Calculated minimum direct gap and elastic constant C44 of crystals of the ReO3 type

For 7 crystals of the ReO3 type, the minimum direct gap and elastic constant C44 were calculated with PBE, using GPAW, and are listed below.

```
crystal  minimum direct gap (eV)  C44 (GPa)
YH3                          2.8          5
YBr3                         3.6          7
InF3                         4.2         14
YCl3                         4.5          7
ScF3                         6.7         20
YF3                          7.6         11
AlF3                         8.1         53
```

- Of all entries, AlF3 has the highest elastic constant C44 (53 GPa) and YH3 the lowest elastic constant C44 (5 GPa).
- As a tendency, the crystals with the larger minimum direct gaps also have the higher elastic constants C44.
- YCl3 and InF3 depart from this tendency. The minimum direct gap of YCl3 is larger (4.5 eV against 4.2 eV), but its elastic constant C44 is lower (7 GPa against 14 GPa).
- Averaged over the 4 crystals that contain yttrium, the elastic constant C44 is 8 GPa. For the remaining crystals it is 29 GPa.